**Results for elemental crystals: density of states near the Fermi level, density and volume per atom**

For 18 elemental crystals, the density of states near the Fermi level, density and volume per atom were calculated with r2SCAN-L in VASP 6.6.1. The results are given below.

| crystal | structure | DOS within 0.2 eV of the Fermi level (states/eV per atom) | density (g/cm³) | volume per atom (Å³) |
|---|---|---|---|---|
| Sn | P6_3/mmc | 0.037 | 5.53 | 35.6 |
| Ge | diamond | 0.007 | 5.17 | 23.3 |
| Li | R-3m | 0.472 | 0.59 | 19.5 |
| Li | fcc | 0.482 | 0.60 | 19.2 |
| Ta | Pm-3n | 0.828 | 16.12 | 18.6 |
| Ag | bcc | 0.281 | 10.03 | 17.9 |
| Ti | hcp | 1.050 | 4.61 | 17.3 |
| Mo | hcp | 1.287 | 9.87 | 16.1 |
| Mo | fcc | 1.301 | 9.92 | 16.1 |
| Mo | bcc | 0.620 | 10.08 | 15.8 |
| Ir | P4_2/mnm | 1.153 | 21.60 | 14.8 |
| Ir | hcp | 1.294 | 21.85 | 14.6 |
| Ir | fcc | 0.969 | 21.95 | 14.5 |
| Ru | bcc | 2.062 | 11.80 | 14.2 |
| Rh | R-3m | 1.630 | 12.14 | 14.1 |
| Rh | P6_3/mmc | 1.551 | 12.15 | 14.1 |
| Rh | fcc | 1.395 | 12.18 | 14.0 |
| Ru | Fmm2 | 0.844 | 12.05 | 13.9 |

Of the crystals in the table, Ru (bcc) has the highest density of states near the Fermi level, at 2.062 states/eV per atom, and Ge has the lowest density of states near the Fermi level, at 0.007 states/eV per atom. As a rule, the density of states near the Fermi level falls as the volume per atom rises, although individual crystals deviate. Mo (fcc) is an exception to this: its volume per atom is larger than that of Ru (Fmm2) (16.1 Å³ against 13.9 Å³), yet its density of states near the Fermi level is higher (1.301 states/eV per atom against 0.844 states/eV per atom).